Formation energy and Young's modulus for crystals that contain caesium

This table holds formation energy and Young's modulus of 8 crystals that contain caesium. None of it is measured. I calculated everything with PBE+D3 in CP2K 2026.2. I took the mean atomic mass from the formula, not from the calculations.

| crystal | formation energy (eV/atom) | Young's modulus (GPa) | mean atomic mass (u) |
|---|---|---|---|
| Cs2IBr (P4/mmm) | -1.9757 | 17.28 | 118 |
| CsRbBr2 (R-3m) | -2.0500 | 14.06 | 95 |
| Cs3RbBr2Cl2 (I4/mmm) | -2.0602 | 13.95 | 89 |
| Cs2CaZnBr6 (Fm-3m) | -1.8982 | 35.64 | 85 |
| CsRbCaZnBr6 (F-43m) | -1.8772 | 36.91 | 80 |
| CsRb3Br2Cl2 (I4/mmm) | -2.0497 | 15.77 | 78 |
| CsRbCl2 (R-3m) | -2.1531 | 16.09 | 72 |
| CsRbH2 (R-3m) | -0.1834 | 18.06 | 55 |

Crystals with a higher Young's modulus mostly have a higher formation energy too. Compare CsRbCl2 and CsRbBr2. The Young's modulus of CsRbCl2 is higher (16.09 GPa against 14.06 GPa), but its formation energy, -2.1531 eV/atom, is lower than that of CsRbBr2, -2.0500 eV/atom. The Young's modulus ranges from 13.95 GPa for Cs3RbBr2Cl2 to 36.91 GPa for CsRbCaZnBr6.